Listed below are 10 point defects in crystals that contain sulfur together with their change in volume per atom and distance to the site's neighbours. The values come from PBE calculations performed in VASP.

```
crystal    crystal structure                      defect  change in volume (%)  mean distance to neighbours (Å)
Mg4CdS5                  R3m                     6.67% I                   4.8                             2.99
Cd2SeS                  R-3m                      25% Br                   2.0                             2.96
Be2Cd3S5                 R3m  Br-doped, cell of 30 atoms                   2.1                             2.83
MgPbSeS                  R3m  Cl-doped, cell of 28 atoms                   1.0                             2.70
Cd3TeSeS                P3m1  As-doped, cell of 36 atoms                   0.2                             2.61
Cd4SeS3                  R3m   P-doped, cell of 32 atoms                   0.1                             2.54
Zn5SeS4                  R3m  Ga-doped, cell of 30 atoms                   1.7                             2.52
CdS                      R3m                     14.3% N                  -5.0                             2.38
Cd2HgSeS2               P3m1  Cu-doped, cell of 24 atoms                  -3.3                             2.36
AlGaCu2S4                I-4  Si-doped, cell of 32 atoms                   0.6                             2.31
```

The distance to the site's neighbours is largest for Mg4CdS5 with 6.67% I and smallest for Si-doped AlGaCu2S4, with values of 2.99 Å and 2.31 Å respectively. There is a general tendency for the change in volume per atom to increase along with the distance to the site's neighbours, with some departures from it. One departure concerns As-doped Cd3TeSeS and Ga-doped Zn5SeS4. The distance to the site's neighbours is 2.61 Å for As-doped Cd3TeSeS and 2.52 Å for Ga-doped Zn5SeS4, while the change in volume per atom is 0.2 % and 1.7 % respectively, so the change in volume per atom of As-doped Cd3TeSeS is smaller despite the larger distance to the site's neighbours.